For 15 films that contain lanthanum, the table shows the work function, mean nearest-neighbour distance and density of states near the Fermi level. These were obtained from LDA calculations in CP2K.

| crystal | crystal structure | film | work function (eV) | mean nearest-neighbour distance (Å) | DOS within 0.2 eV of the Fermi level (states/eV per atom) |
|---|---|---|---|---|---|
| La2Y(10-10) | – | 10 Å, Y at the surface | 3.519 | 3.48 | 2.04 |
| La2Ni2I(11-20) | P-6m2 | 8.1 Å | 3.264 | 2.69 | 1.10 |
| LaHg2(11-20) | – | 8 Å, Hg at the surface | 4.107 | 3.04 | 0.93 |
| La3Cu4Hg2(11-20) | – | 8 Å, Cu at the surface | 3.506 | 2.71 | 0.92 |
| La3Ga4Hg2(11-20) | – | 8 Å, Ga at the surface | 4.027 | 2.97 | 0.90 |
| La2GaCo2Si(100) | – | 8 Å, Ga at the surface | 3.238 | 2.44 | 0.82 |
| LaNi2Si(11-20) | R-3m | 8.0 Å | 3.918 | 2.42 | 0.80 |
| LaCo2B2(100) | I4/mmm | 7.1 Å | 4.237 | 2.10 | 0.75 |
| La2Sc3S5(110) | – | 9 Å, La at the surface | 2.638 | 2.56 | 0.72 |
| La2Al6CoCu(100) | – | 8 Å, Co at the surface | 4.006 | 2.53 | 0.67 |
| LaNi2P2(100) | I4/mmm | 8.0 Å | 4.071 | 2.32 | 0.65 |
| LaNi2Ge2(100) | I4/mmm | 8.3 Å | 3.980 | 2.42 | 0.65 |
| LaAl3Cu(100) | – | 8 Å, Cu at the surface | 4.102 | 2.58 | 0.63 |
| LaC2(110) | I4/mmm | 11.2 Å | 2.799 | 1.72 | 0.32 |
| LaB6(110) | Pm-3m | 11.7 Å | 5.272 | 1.85 | 0.20 |

- The density of states near the Fermi level ranges from 0.20 states/eV per atom for LaB6(110) to 2.04 states/eV per atom for La2Y(10-10).
- The table shows a link between the two properties. A larger mean nearest-neighbour distance mostly comes with a higher density of states near the Fermi level.
- LaAl3Cu(100) does not fit the pattern when set beside LaCo2B2(100). Its mean nearest-neighbour distance is larger (2.58 Å against 2.10 Å). Its density of states near the Fermi level is lower (0.63 states/eV per atom against 0.75 states/eV per atom).